Below are 8 crystals of space group Cmcm. For each, the table gives lattice parameter a and band gap as calculated with PBE+U in SIESTA 5.4.2.

\begin{tabular}{lrr}
\hline
crystal & a (Å) & band gap (eV) \\
\hline
MgSeO4 & 5.546 & 2.21 \\
CuSeO4 & 5.636 & 0.25 \\
FeSO4 & 5.312 & 2.41 \\
CdSeO4 & 5.709 & 1.40 \\
TaVO5 & 7.072 & 1.05 \\
TaNbO5 & 7.482 & 1.19 \\
MnSO4 & 5.314 & 3.61 \\
TiSiO4 & 5.382 & 1.98 \\
\hline
\end{tabular}

There is a tendency here. Crystals with a larger band gap usually have a smaller lattice parameter a. An example that breaks the trend is TaNbO5, whose band gap of 1.19 eV is larger than the 0.25 eV of CuSeO4, but whose lattice parameter a of 7.482 Å is larger than the 5.636 Å of CuSeO4. TaNbO5 has the largest lattice parameter a in the table, 7.482 Å. FeSO4 has the smallest lattice parameter a, 5.312 Å.